## Calculated volume per atom and effective hole mass for crystals of space group Cm

For 8 crystals of space group Cm we computed the volume per atom and effective hole mass with LDA in GPAW 26.7.0, and the results are collected in the table.

| crystal | volume per atom (Å³) | hole mass (mₑ) |
|---|---|---|
| B4PN3 | 7.11 | 0.34 |
| B4AsP3 | 11.81 | 0.36 |
| Be6Te5Se | 20.53 | 0.29 |
| Al3Ga2As2P3 | 20.96 | 0.35 |
| AlGa2In2As5 | 24.17 | 0.06 |
| Ba2Mg4BiAs3 | 27.31 | 0.21 |
| Cs2Ge2Br3Cl3 | 29.33 | 0.03 |
| Cs2Pb2Br3Cl3 | 36.15 | 0.18 |

A smaller volume per atom is usually found in the crystals with a larger effective hole mass, although not in every case. Compare B4AsP3 with B4PN3. Although B4AsP3 has a larger effective hole mass (0.36 mₑ versus 0.34 mₑ), its volume per atom is larger (11.81 Å³ versus 7.11 Å³). The mean effective hole mass is 0.35 mₑ among the 3 crystals that contain phosphorus and 0.15 mₑ among the rest.